# Computed band gaps for crystals of space group Immm that contain oxygen

For 10 crystals of space group Immm that contain oxygen, the band gaps were calculated with PBEsol in CP2K 2026.2 and are given in the table. All crystal structures had previously been relaxed using r2SCAN. The mean atomic mass is given by the composition and needs no calculation.

```
crystal,band gap (eV),mean atomic mass (u)
CsO,1.52,74.5
Hf3SnO8,2.58,65.2
Ba2CuO3,0.00,64.4
ZrHf2O6,3.59,60.5
Ti3WO8,0.00,38.0
RuSi3O8,0.00,26.1
TiSi2GeO8,1.58,25.4
ZrSi3O8,3.06,25.3
Li2CuO2,0.89,21.9
Li2NiO2,0.51,20.9
```

A similar mean atomic mass does not imply a similar band gap: TiSi2GeO8 and ZrSi3O8 have mean atomic masses of 25.4 u and 25.3 u but band gaps of 1.58 eV and 3.06 eV. The mean atomic mass and the band gap appear unrelated across these crystals.